We begin with a table of 6 crystals that contain germanium, giving the volume per atom and minimum optical phonon frequency of each as calculated with PBEsol in the program GPAW 26.7.0.

\begin{tabular}{lrr}
\hline
crystal & volume per atom (Å³) & min. optical phonon at Γ (cm⁻¹) \\
\hline
LaGe3 (Cu3Au type) & 20.97 & -52.9 \\
Ge4Te3Se (Pm) & 25.20 & 51.5 \\
SiGe2Sn (I-42d) & 24.60 & 61.7 \\
WSiGe (Cmmm) & 14.17 & 127.3 \\
Si5Ge (P2/m) & 20.55 & 75.4 \\
GeSnTeSe (Cm) & 26.18 & 16.0 \\
\hline
\end{tabular}

Crystals with a higher minimum optical phonon frequency tend, on the whole, to have a smaller volume per atom. Compare Ge4Te3Se with LaGe3. The minimum optical phonon frequency of Ge4Te3Se is higher (51.5 cm⁻¹ against -52.9 cm⁻¹), while its volume per atom is larger (25.20 Å³ against 20.97 Å³). Before going further, check the phonon frequencies in the table for negative values. By convention these denote imaginary frequencies, which show that the structure is not stable as it stands.